Listed below are the calculated formation energy, density and volume per atom of 12 crystals of space group C2/m. The calculations were done with LDA in CP2K 2026.2.

```
crystal     formation energy (eV/atom)  density (g/cm³)  volume per atom (Å³)
Si5Sn                             0.09              3.3                 21.45
CrFeB8                           -0.28              4.6                  7.06
YSc2AlN4                         -1.99              4.9                 11.09
CoNi3Si8                         -0.45              5.1                 12.44
ScGaCu2O4                        -2.05              5.5                 11.52
Al2GaCu3O6                       -2.07              5.7                  9.99
Sn2Se3S                          -0.36              5.9                 23.90
GeSn2Te4                         -0.11              6.5                 29.87
InSbTe2Se                        -0.25              6.6                 28.61
GaInSbAs                          0.02              7.2                 22.05
ZrTiMo2C4                        -0.49              7.5                 10.46
GePb3                             0.13             11.0                 26.18
```

In most cases, a higher formation energy goes together with a larger volume per atom. A comparison of CrFeB8 with ScGaCu2O4 runs against this tendency: CrFeB8 has a higher formation energy (-0.28 eV/atom against -2.05 eV/atom), and yet its volume per atom, 7.06 Å³, is smaller than the 11.52 Å³ of ScGaCu2O4.